Listed below are the density of states near the Fermi level and formation energy of 13 crystals of space group P2/m that contain copper, as calculated with PBE in GPAW.

| crystal | DOS within 0.2 eV of the Fermi level (states/eV per atom) | formation energy (eV/atom) |
|---|---|---|
| Ti3Al2Cu | 1.0 | -0.29 |
| Al3Co2CuRu2 | 1.0 | -0.34 |
| Co3Cu5 | 0.7 | 0.15 |
| Co3CuTe4 | 0.7 | -0.04 |
| Cu5Pt3 | 0.5 | -0.12 |
| MnCu5 | 0.5 | 0.08 |
| CuAuSnBi | 0.4 | -0.05 |
| Cu3AuSn4 | 0.3 | -0.07 |
| AlCu2Pt | 0.3 | -0.41 |
| AlInCu2 | 0.3 | 0.09 |
| CrCuWS4 | 0.3 | -0.43 |
| AlCu5 | 0.3 | -0.09 |
| Al3Cu5 | 0.2 | -0.19 |

The highest formation energy in the table belongs to Co3Cu5, at 0.15 eV/atom, and the lowest to CrCuWS4, at -0.43 eV/atom. Knowing the density of states near the Fermi level of a crystal here says little about its formation energy.